For 7 crystals of space group P-4m2, the table gives the lattice parameter c and elastic constant C44 obtained from CHGNet 0.3.0 calculations in the chgnet package.

```
crystal  c (Å)  C44 (GPa)
MgHgSe2  6.255          6
GaAlSb2  6.191          8
Mg2SeS   5.828         10
Cd2SeS   6.031         14
GaAlAs2  5.725         16
GaAlP2   5.505         24
Zn2SeS   5.575         26
```

Of all entries, Zn2SeS shows the highest elastic constant C44 and MgHgSe2 the lowest, with 26 GPa and 6 GPa respectively. The lattice parameter c and the elastic constant C44 tend to move in opposite directions: crystals with a larger lattice parameter c mostly show a lower elastic constant C44. The tendency does not hold for Cd2SeS and Mg2SeS. Of the two, Cd2SeS has the larger lattice parameter c (6.031 Å against 5.828 Å), while its elastic constant C44 is higher: 14 GPa against 10 GPa. Along the series GaAlP2 24 GPa, GaAlAs2 16 GPa, GaAlSb2 8 GPa, where one element moves down its group, the elastic constant C44 falls at each step.